On the band gaps of crystals of space group P-1

Here we turn to 11 crystals of space group P-1. Their band gaps, as listed in the table, come from calculations with HSE06 performed in the unnamed code. Geometries were taken from an earlier relaxation with PBEsol. Only the mean atomic mass is independent of the calculations. It is obtained from the formula of each crystal.

```
crystal   mean atomic mass (u)  band gap (eV)
TiV2MoO8                 31.14          0.000
Si4GeSn                  50.61          0.980
Si4GeC                   32.83          1.057
RuAs4                    80.15          1.103
ZnSn3O4                  60.69          1.501
MgSn3O4                  55.55          1.654
RuP4                     44.99          1.945
V2NiO6                   28.51          2.779
Nb2NiO6                  37.83          3.718
Ta2NiO6                  57.40          4.093
NiP2O6                   24.07          5.066
```

Of the crystals listed, NiP2O6 has the largest band gap, at 5.066 eV, and TiV2MoO8 the smallest, at 0.000 eV. Ordering the crystals by band gap does not bring any clear order into their values of mean atomic mass. Along V2NiO6 2.779 eV, Nb2NiO6 3.718 eV, Ta2NiO6 4.093 eV, where only one element changes as one goes down its group, the band gap grows from each member to the next.